### Calculated change in volume per atom and density of states near the Fermi level of arsenic-doped crystals

The following values of change in volume per atom and density of states near the Fermi level for 13 arsenic-doped crystals are calculated, not measured. The calculations used PBE as implemented in VASP 6.6.1.

| crystal | crystal structure | defect | change in volume (%) | DOS within 0.4 eV of the Fermi level (states/eV per atom) |
|---|---|---|---|---|
| Si5Ge2SnC4 | P3m1 | As-doped, cell of 36 atoms | 4.617 | 0.173 |
| NiSi2 | fluorite | As-doped, cell of 24 atoms | 1.869 | 0.293 |
| Fe2P | P-62m | As-doped, cell of 27 atoms | 1.556 | 0.921 |
| W4Si7Ge | Amm2 | As-doped, cell of 24 atoms | 1.079 | 0.191 |
| TiTaSi2 | Immm | As-doped, +1% biaxial strain in the (010) plane, cell of 32 atoms | 1.061 | 0.518 |
| ZrHfTi2Si8 | Cm | As-doped, cell of 24 atoms | 1.054 | 0.344 |
| CoIr2Si6 | P-3m1 | As-doped, cell of 36 atoms | 0.735 | 0.351 |
| VCo2Si6 | P-3m1 | As-doped, cell of 36 atoms | 0.610 | 0.446 |
| Pd4Si3Ge | R3 | As-doped, cell of 32 atoms | 0.303 | 0.372 |
| Hf4Ti4Si5 | Cmmm | As-doped, cell of 26 atoms | 0.192 | 0.830 |
| Si3Ge | R-3 | As-doped, cell of 32 atoms | 0.134 | 0.189 |
| Ta2NbGe6 | C222 | As-doped, cell of 36 atoms | 0.115 | 0.349 |
| Be3Cd2TeS4 | R3m | As-doped, cell of 30 atoms | 0.099 | 0.098 |

Within this set, the density of states near the Fermi level and the change in volume per atom vary largely independently of each other. The change in volume per atom is largest for As-doped Si5Ge2SnC4, at 4.617 %, and smallest for As-doped Be3Cd2TeS4, at 0.099 %.